Using GPAW 26.7.0 and PBE0@PBE, we calculated the ionisation energy and band gap for 8 films that contain tin, and the table shows the results. The crystal structures were relaxed beforehand with PBE, a different method from the one used for these values.

| crystal | crystal structure | film | ionisation energy (eV) | band gap (eV) |
|---|---|---|---|---|
| Ge2SnN4(010) | P2_1/m | 4.8 Å | 7.1 | 1.38 |
| Ge2SnTe2S(010) | Cm | 6.3 Å | 5.3 | 1.59 |
| K2Sn2SbAs(11-20) | P3m1 | 8.7 Å | 3.1 | 1.73 |
| SiSnC2(11-20) | P6_3mc | 6.7 Å | 5.8 | 1.87 |
| Cs2SnI6(111) | Fm-3m | 7.0 Å | 6.9 | 2.19 |
| ZrSnO4(001) | I4_1/amd | 3.4 Å | 7.4 | 2.33 |
| SnO2(100) | – | 7 Å, O at the surface | 9.6 | 3.55 |
| SnSiO4(010) | Cmmm | 13.0 Å | 9.0 | 3.80 |

Crystals with a higher ionisation energy tend to have a larger band gap as well, though not in every case. The trend does not hold for Ge2SnN4(010) and K2Sn2SbAs(11-20). With 7.1 eV against 3.1 eV, Ge2SnN4(010) is the one whose ionisation energy is higher, but its band gap is smaller (1.38 eV against 1.73 eV). On average, the ionisation energy is 8.7 eV for the 3 crystals that contain oxygen and 5.6 eV for the others. No crystal in the table exceeds the ionisation energy of SnO2(100), at 9.6 eV, and none falls below that of K2Sn2SbAs(11-20), at 3.1 eV.